## On the formation energy, density and volume per atom of crystals that contain bismuth

In this table you will find 16 crystals that contain bismuth. I computed their formation energy, density and volume per atom with MACE-MPA-0, running MACE 0.3.16.

| crystal | formation energy (eV/atom) | density (g/cm³) | volume per atom (Å³) |
|---|---|---|---|
| YSc2BiO6 (P-3m1) | -3.07 | 5.60 | 14.35 |
| LiHf2BiO6 (R3) | -2.85 | 8.28 | 13.41 |
| Ca2NbBiO6 (I4/m) | -2.48 | 5.42 | 14.64 |
| TaBiO4 (P2/c) | -2.41 | 8.99 | 13.98 |
| BiPO4 (Cmcm) | -2.14 | 6.08 | 13.84 |
| KBa2Bi3O9 (P-3m1) | -1.76 | 7.20 | 16.67 |
| LuYBiAs (R3m) | -1.15 | 8.35 | 27.22 |
| Cs4Bi3Cl3 (Cm) | -1.13 | 4.16 | 50.45 |
| Sr4Bi2PN (Amm2) | -0.71 | 5.35 | 31.56 |
| InGeBiSe4 (I-4m2) | -0.27 | 6.32 | 26.73 |
| K3Li3Bi2 (P-6m2) | -0.27 | 3.33 | 34.67 |
| Cu3BiS4 (I-42m) | -0.22 | 5.32 | 20.59 |
| Ge2BiSbTeSe4 (Cm) | -0.22 | 5.70 | 29.74 |
| Ga6Bi5Sb (Pmm2) | -0.02 | 6.84 | 32.06 |
| ZnSiBiSb (I2_12_12_1) | 0.13 | 5.93 | 29.72 |
| AgBi3 (Cu3Au type) | 0.14 | 10.54 | 28.93 |

- At one end of the range in volume per atom stands Cs4Bi3Cl3 with 50.45 Å³, at the other LiHf2BiO6 with 13.41 Å³.
- Broadly, I see formation energy and volume per atom rising and falling together here, in the sense that a higher formation energy tends to come with a larger volume per atom.
- Compare AgBi3 and Cs4Bi3Cl3. The formation energy is 0.14 eV/atom for AgBi3 and -1.13 eV/atom for Cs4Bi3Cl3, the volume per atom 28.93 Å³ and 50.45 Å³. Here the crystal with the higher formation energy has the smaller volume per atom, contrary to the trend.